# Calculated minimum optical phonon frequency, c-axis Drude plasma energy and c-axis product of resistivity and mean free path of crystals of space group I4mm

Calculations with PBEsol, run in Quantum ESPRESSO 7.5, provide the minimum optical phonon frequency, c-axis Drude plasma energy and c-axis product of resistivity and mean free path of the 8 crystals of space group I4mm listed below.

| crystal | min. optical phonon at Γ (cm⁻¹) | c-axis Drude plasma energy (eV) | c-axis product of resistivity and mean free path (×10⁻¹⁶ Ω m²) |
|---|---|---|---|
| ScIrSi3 | 97.1 | 3.61 | 19.8 |
| CdIrSi3 | 102.3 | 4.29 | 17.0 |
| TiTaMo | 138.9 | 3.97 | 11.3 |
| TiNbMo | 147.5 | 4.30 | 9.9 |
| WSiGe | 186.7 | 3.13 | 34.8 |
| NbVMo | 197.0 | 5.89 | 7.8 |
| MoSiGe | 201.7 | 2.59 | 45.3 |
| VSiGe | 220.0 | 4.03 | 14.8 |

At the upper end of the range of minimum optical phonon frequencies stands VSiGe with 220.0 cm⁻¹, and at the lower end ScIrSi3 with 97.1 cm⁻¹. Within this set, the minimum optical phonon frequency does not follow the c-axis Drude plasma energy in any recognizable way.

For TiTaMo the c-axis Drude plasma energy is 3.97 eV and for VSiGe it is 4.03 eV, nearly the same value, but the minimum optical phonon frequency is 138.9 cm⁻¹ for the former and 220.0 cm⁻¹ for the latter. The 3 crystals that contain germanium have a mean minimum optical phonon frequency of 202.8 cm⁻¹, compared with 136.6 cm⁻¹ for the others.